### Elastic constant C11, shear modulus, minimum optical phonon frequency and maximum zone-centre phonon frequency without LO shift of crystals of space group I-42m

Calculated elastic constant C11, shear modulus, minimum optical phonon frequency and maximum zone-centre phonon frequency without LO shift of 8 crystals of space group I-42m. Method PBEsol, program VASP.

| crystal | C11 (GPa) | shear modulus (GPa) | min. optical phonon at Γ (cm⁻¹) | max. phonon at Γ, no LO shift (cm⁻¹) |
|---|---|---|---|---|
| Ag2HgSnSe4 | 63 | 13 | 20.6 | 220.3 |
| CdAg2SnTe4 | 55 | 13 | 27.6 | 179.5 |
| AlIn3Sb4 | 65 | 22 | 39.5 | 298.3 |
| In4SbP3 | 84 | 29 | 53.1 | 317.3 |
| AlIn3As4 | 86 | 30 | 54.8 | 337.8 |
| Rb2AlInSe4 | 41 | 13 | 58.7 | 346.2 |
| AlIn3P4 | 102 | 35 | 71.1 | 413.7 |
| Li3BiO4 | 72 | 24 | 184.2 | 598.7 |

Li3BiO4 has the highest maximum zone-centre phonon frequency without LO shift (598.7 cm⁻¹), and CdAg2SnTe4 has the lowest maximum zone-centre phonon frequency without LO shift (179.5 cm⁻¹). On the whole, the higher the maximum zone-centre phonon frequency without LO shift, the higher the minimum optical phonon frequency. For Ag2HgSnSe4 the maximum zone-centre phonon frequency without LO shift is higher than for CdAg2SnTe4 (220.3 cm⁻¹, 179.5 cm⁻¹), but the minimum optical phonon frequency is lower (20.6 cm⁻¹, 27.6 cm⁻¹). With one element replaced down its group (AlIn3P4 413.7 cm⁻¹, AlIn3As4 337.8 cm⁻¹, AlIn3Sb4 298.3 cm⁻¹), maximum zone-centre phonon frequency without LO shift goes down at each step. These calculations do not show whether all of these crystals can be made. Some exist only on paper.